The table lists Poisson's ratio, density and transverse speed of sound for 11 crystals of three elements. All values were calculated with SevenNet-0+D3(BJ) in SevenNet 0.13.0.

```
crystal                    Poisson's ratio  density (g/cm³)  transverse speed of sound (km/s)
MgHg3O4 (Pm)                        0.4475            8.792                              1.08
Zr3HfS8 (P-43m)                     0.4370            4.872                              1.84
In5Sb4As (Imm2)                     0.3749            5.608                              1.45
Zn6Te5Se (C2)                       0.3707            5.636                              1.58
Zr3HfO8 (C2/c)                      0.3480            7.071                              2.79
CsSrI3 (cubic perovskite)           0.3473            3.870                              1.11
TaGaO4 (P2/c)                       0.3203            8.094                              3.13
ScGaO3 (C2/m)                       0.3166            4.535                              3.62
MgTiO3 (R3c)                        0.3096            3.878                              4.28
Ga2InN3 (Immm)                      0.3087            7.600                              3.44
Li3Cl2F (I4/mmm)                    0.2098            2.208                              3.31
```

Of all entries, MgTiO3 shows the highest transverse speed of sound (4.28 km/s) and MgHg3O4 the lowest (1.08 km/s). Sorting by transverse speed of sound brings out an inverse trend. A higher transverse speed of sound generally means a lower Poisson's ratio.

The tendency does not always hold. For Zr3HfS8, the transverse speed of sound is higher than for CsSrI3 (1.84 km/s against 1.11 km/s), and still its Poisson's ratio is higher (0.4370 against 0.3473). Likewise, ScGaO3 does not follow the rule when set against Li3Cl2F. Its transverse speed of sound is higher (3.62 km/s against 3.31 km/s), but its Poisson's ratio is higher (0.3166 against 0.2098).